For 9 crystals that contain sulfur, the band gaps were calculated with HSE06@PBE, using GPAW 26.7.0. The results are gathered in the table below. These calculations start from structures that had been relaxed with PBE, not with the method used for the values themselves. The mean atomic mass in the table is not a result of the calculations. It follows directly from the formula.

```
crystal           mean atomic mass (u)  band gap (eV)
KNbSO2 (P4mm)                    39.21           3.10
K5AgS3 (P-62m)                   44.39           2.07
Be3HgS4 (Cm)                     44.48           2.89
ZrSO (P4/nmm)                    46.43           1.88
MgZn2HgS4 (P3m1)                 60.49           1.89
K2Hg3Ge2S8 (C2)                  72.11           2.42
SnSeS (R3m)                      76.58           1.24
AgBiS2 (R-3m)                    95.24           1.18
ZnPbSeS (R3m)                    95.90           1.62
```

The band gap and the mean atomic mass tend to move in opposite directions: where the band gap is larger, the mean atomic mass is mostly lower. K2Hg3Ge2S8 and ZrSO are one example that goes against this tendency. K2Hg3Ge2S8 has the larger band gap (2.42 eV against 1.88 eV), but its mean atomic mass is higher: 72.11 u against 46.43 u. The mean band gap is 2.53 eV for the 3 crystals that contain potassium, and 1.78 eV for those that do not. The band gap ranges from 1.18 eV for AgBiS2 to 3.10 eV for KNbSO2.